The table lists 11 crystals that contain aluminium together with their band gaps, as calculated with TPSS in Quantum ESPRESSO. All geometries come from an earlier relaxation with PBEsol. The mean atomic mass in the table follows from the formula alone, so no calculation was needed for it.

| crystal | band gap (eV) | mean atomic mass (u) |
|---|---|---|
| YAlO3 (P3m1) | 3.168 | 32.78 |
| AlIr (CsCl type) | 0.000 | 109.60 |
| BaAlBO3F2 (P-62c) | 6.769 | 32.64 |
| AlN (wurtzite) | 4.281 | 20.49 |
| AlCuO2 (P6_3/mmc) | 2.063 | 30.63 |
| Al2CoIr (P4/mmm) | 0.000 | 76.28 |
| AlCoAg2 (P3m1) | 0.000 | 75.41 |
| Al2O3 (R-3c) | 6.447 | 20.39 |
| Al2CoNi (P4/mmm) | 0.000 | 42.90 |
| LaYAl2O6 (P4/mmm) | 3.260 | 37.78 |
| BaAlPO3F2 (P-62c) | 0.528 | 35.16 |

The 3 crystals that contain cobalt have a mean band gap of 0.000 eV, compared with 3.314 eV for the rest. Where the band gap is larger, the mean atomic mass is usually lower. A case that breaks the pattern is BaAlBO3F2 next to AlN. Its band gap is larger, 6.769 eV compared with 4.281 eV, and still its mean atomic mass is higher, 32.64 u compared with 20.49 u.